**Crystals of space group Imm2: effective electron mass, formation energy and minimum direct gap**

Calculated here with r2SCAN+rVV10 in VASP: effective electron mass, formation energy and minimum direct gap of 8 crystals of space group Imm2, one row per crystal.

<table>
<tr><th>crystal</th><th>electron mass (mₑ)</th><th>formation energy (eV/atom)</th><th>minimum direct gap (eV)</th></tr>
<tr><td>YScInN3</td><td>0.420</td><td>-1.430</td><td>1.965</td></tr>
<tr><td>WMo3Te6S2</td><td>0.611</td><td>-0.399</td><td>0.644</td></tr>
<tr><td>Ge3Sn5O8</td><td>0.252</td><td>-1.341</td><td>0.676</td></tr>
<tr><td>YScGaN3</td><td>0.381</td><td>-1.432</td><td>2.019</td></tr>
<tr><td>LaYAl2O6</td><td>0.749</td><td>-3.738</td><td>4.633</td></tr>
<tr><td>LaLuAl2O6</td><td>0.814</td><td>-3.701</td><td>4.918</td></tr>
<tr><td>AlIn2SbAs2</td><td>0.046</td><td>-0.323</td><td>0.429</td></tr>
<tr><td>Al2GaSb3</td><td>0.167</td><td>-0.213</td><td>1.386</td></tr>
</table>

On the whole, formation energy and effective electron mass move in opposite directions. Where the formation energy is higher, the effective electron mass is mostly smaller. Compared with YScGaN3, WMo3Te6S2 has a higher formation energy, -0.399 eV/atom against -1.432 eV/atom, and nevertheless a larger effective electron mass, 0.611 mₑ against 0.381 mₑ. Mean effective electron mass: 0.605 mₑ for the 3 crystals that contain oxygen, 0.325 mₑ for all others. Looking down the effective electron mass column, the values run from 0.046 mₑ for AlIn2SbAs2 to 0.814 mₑ for LaLuAl2O6.